Calculations with SevenNet-l3i5 in SevenNet were carried out for 7 crystals of three elements, and the resulting volume per atom and elastic constant C12 are collected below.

```
crystal   structure  volume per atom (Å³)  C12 (GPa)
Cu2AuSn       P-6m2                 18.16     105.16
Cu6PtRh       P-6m2                 12.70     163.28
Ta2Co9W       P-3m1                 11.87     201.08
Y3AlN4        Pm-3m                 13.79      95.27
Al2Cu2Pt        R3m                 14.08     129.75
Zr2NO          R-3m                 12.33     163.36
LaAl2Ga2      P-3m1                 23.21      50.85
```

For LaAl2Ga2, a volume per atom of 23.21 Å³ is obtained, the largest in the table. The smallest, 11.87 Å³, is obtained for Ta2Co9W. On the whole, the elastic constant C12 is lower where the volume per atom is larger, although the tendency is not strict. One departure from this is found for Cu2AuSn compared with Y3AlN4. The volume per atom is larger for Cu2AuSn (18.16 Å³ against 13.79 Å³), but the elastic constant C12 is higher (105.16 GPa against 95.27 GPa).